The following data cover 10 sheets that contain chlorine. For each, the table gives the energy above the bulk, band gap and ionisation energy, calculated with PBE+D3(BJ) in VASP.

```
crystal             form  energy above the bulk (J/m²)  band gap (eV)  ionisation energy (eV)
LiBiBr2Cl2      2 layers                         0.243           2.83                    6.80
YCl3            2 layers                         0.163           4.82                    8.26
AlCl3           5 layers                         0.196           5.20                    7.75
ZrCl2           2 layers                         0.328           0.88                    3.95
ZnCd3Cl8    single layer                         0.190           3.99                    7.90
CdCl2           5 layers                         0.200           3.55                    7.93
BiClO           3 layers                         0.442           2.67                    7.48
CdBiClO2        2 layers                         0.839           3.03                    7.07
AlClO           2 layers                         0.236           5.85                    7.85
ScCl3           3 layers                         0.191           3.76                    8.09
```

The energy above the bulk ranges from 0.163 J/m² for YCl3 to 0.839 J/m² for CdBiClO2. The ionisation energy and the energy above the bulk tend to run in opposite directions here. Where the ionisation energy is higher, the energy above the bulk is mostly lower. Compare BiClO with LiBiBr2Cl2: the ionisation energy of BiClO is higher (7.48 eV against 6.80 eV), while its energy above the bulk is higher (0.442 J/m² against 0.243 J/m²). This runs against the tendency. Averaged over the 3 crystals that contain bismuth, the energy above the bulk is 0.508 J/m², compared with 0.215 J/m² for the rest.